Band gaps for a set of crystals of space group R3m that contain oxygen

Table 1 lists the band gaps of 9 crystals of space group R3m that contain oxygen, calculated at the AM05 level with SIESTA 5.4.2. Each structure had been relaxed with PBE before the present calculations. The column of mean atomic masses follows from the composition alone and required no calculation.

```
crystal   mean atomic mass (u)  band gap (eV)
Mg3ZnO4                     25           2.42
Mg5Zn3O8                    28           1.88
NaNbO3                      33           2.29
KNbO3                       36           2.32
InGaZnO4                    45           1.17
ScBiO3                      60           2.76
TiBiO3                      61           0.00
MnBiO3                      62           0.00
RuBiO3                      72           0.00
```

A mean band gap of 0.69 eV is found for the 4 crystals that contain bismuth, and one of 2.02 eV for all others. A larger band gap mostly goes together with a lower mean atomic mass. Exceptions do occur. ScBiO3 has a larger band gap than Mg5Zn3O8 (2.76 eV against 1.88 eV), yet its mean atomic mass is higher (60 u against 28 u).